Numerical experiment: defect formation energy and outward shift of the neighbours of point defects in crystals that contain silicon

Recorded below are the defect formation energy and outward shift of the neighbours of 12 point defects in crystals that contain silicon. Every value was calculated with SevenNet-l3i5 using SevenNet.

| crystal | crystal structure | defect | defect formation energy (eV) | mean outward shift of neighbours (Å) |
|---|---|---|---|---|
| SiGeSnN4 | P2_1/m | Ge-on-Sn antisite, cell of 28 atoms | -0.8 | -0.1 |
| TiCoNiSi6 | P3m1 | Co-on-Ni antisite, cell of 36 atoms | -0.1 | 0.0 |
| ZrTiSi4 | P2/c | Zr-on-Ti antisite, cell of 36 atoms | 0.2 | 0.1 |
| GeSiC2 | R3m | C vacancy (next to 3 Ge and 1 Si), cell of 27 atoms | 1.2 | -0.1 |
| SiGe | Imm2 | Ge vacancy (site 2 of 5), cell of 29 atoms | 2.0 | -0.6 |
| PdPt7Si7Ge | Pm | Ge-on-Pt antisite (site 3 of 5), cell of 32 atoms | 2.2 | 0.0 |
| SiC | P3m1 | C vacancy (site 3 of 5), cell of 39 atoms | 2.3 | -0.1 |
| W2MoSi6 | Fmmm | W vacancy, cell of 26 atoms | 2.8 | 0.0 |
| TiTaSi4 | F222 | Ta vacancy, cell of 47 atoms | 3.1 | -0.1 |
| Al2Ga2SiO8 | C2/m | O vacancy (next to 1 Ga and 2 Si), cell of 25 atoms | 5.0 | -0.1 |
| TiSi2O6 | C222 | O vacancy (next to 2 Si), cell of 35 atoms | 5.7 | -0.3 |
| HfSiGe2O8 | Cmmm | Ge vacancy, cell of 23 atoms | 9.5 | 0.2 |

The defect formation energy ranges from -0.8 eV for the Ge-on-Sn antisite in SiGeSnN4 to 9.5 eV for the Ge vacancy in HfSiGe2O8. The defect formation energy and the outward shift of the neighbours show no evident connection here.

The defects are treated as neutral, and the pure elements serve as the reference for the atoms exchanged.